# Point defects in crystals that contain gallium: density of states near the Fermi level, defect formation energy, maximum shift of a host atom and outward shift of the neighbours

The table lists the density of states near the Fermi level, defect formation energy, maximum shift of a host atom and outward shift of the neighbours of 7 point defects in crystals that contain gallium. All values were calculated with r2SCAN in VASP 6.6.1.

| crystal | crystal structure | defect | DOS within 0.4 eV of the Fermi level (states/eV per atom) | defect formation energy (eV) | max. shift of a host atom (Å) | mean outward shift of neighbours (Å) |
|---|---|---|---|---|---|---|
| Nb3Ga2 | P4/mbm | Ga vacancy, cell of 29 atoms | 0.5 | 3.551 | 0.12 | -0.047 |
| Ga2AsN | P3m1 | Ga vacancy (4-fold site), cell of 35 atoms | 0.1 | 1.111 | 0.42 | 0.124 |
| GaIn2Te3 | P-3m1 | Te-on-In antisite, cell of 24 atoms | 0.4 | 1.269 | 0.10 | 0.086 |
| Al4Ga2PN5 | P3m1 | Al vacancy (site 3 of 4), cell of 35 atoms | 0.2 | 7.189 | 0.57 | 0.394 |
| YGa2 | P6/mmm | Y vacancy, cell of 23 atoms | 0.4 | 1.810 | 0.03 | 0.003 |
| Nb6AlGa | Pm-3 | Al vacancy, cell of 31 atoms | 1.2 | 4.108 | 0.03 | 0.017 |
| GaP | rock salt | Ga vacancy, cell of 31 atoms | 0.4 | 1.540 | 0.14 | 0.144 |

The smallest outward shift of the neighbours belongs to the Ga vacancy in Nb3Ga2 (-0.047 Å). The largest belongs to the Al vacancy in Al4Ga2PN5 (0.394 Å). The outward shift of the neighbours tends to follow the maximum shift of a host atom. When the maximum shift of a host atom is larger, the outward shift of the neighbours is mostly larger. The Ga vacancy in Nb3Ga2 and the Al vacancy in Nb6AlGa break the pattern. The maximum shift of a host atom is 0.12 Å for the Ga vacancy in Nb3Ga2 and 0.03 Å for the Al vacancy in Nb6AlGa. The outward shift of the neighbours is -0.047 Å for the Ga vacancy in Nb3Ga2 and 0.017 Å for the Al vacancy in Nb6AlGa, so that of the Ga vacancy in Nb3Ga2 is smaller.

Only neutral defects are considered. The energies are for atoms exchanged with the pure elements.